Calculations with SevenNet-l3i5, run in SevenNet, provide the bulk modulus, shear modulus, minimum optical phonon frequency and formation energy of the 9 crystals that contain platinum in the table below.

| crystal | structure | bulk modulus (GPa) | shear modulus (GPa) | min. optical phonon at Γ (cm⁻¹) | formation energy (eV/atom) |
|---|---|---|---|---|---|
| ZnAl2Ga2Pt | R3m | 86 | 16 | 46.52 | −0.427 |
| SrZnPt | Ima2 | 62 | 17 | 59.16 | −0.592 |
| Hf2CuPt | P4/mmm | 151 | 31 | 67.12 | −0.594 |
| Al3Ga3Ni2Pt2 | Pm | 132 | 38 | 63.67 | −0.675 |
| PtRuSiGe | Pm | 169 | 42 | 54.33 | −0.531 |
| MnFeNiPt | Pmmm | 157 | 55 | 69.67 | −0.179 |
| CoCuPt | P3m1 | 259 | 69 | 74.70 | 0.026 |
| CoNiCuPt | Pmmm | 208 | 74 | 99.29 | −0.069 |
| Ni7PdPtRu3 | Pmmm | 232 | 76 | 79.61 | 0.115 |

Of all entries, Ni7PdPtRu3 has the highest formation energy, at 0.115 eV/atom, and Al3Ga3Ni2Pt2 the lowest formation energy, at −0.675 eV/atom. When we move to crystals whose bulk modulus is higher, the formation energy mostly becomes higher too. Hf2CuPt runs against this tendency: its bulk modulus is higher than that of ZnAl2Ga2Pt (151 GPa against 86 GPa), yet its formation energy is lower (−0.594 eV/atom against −0.427 eV/atom).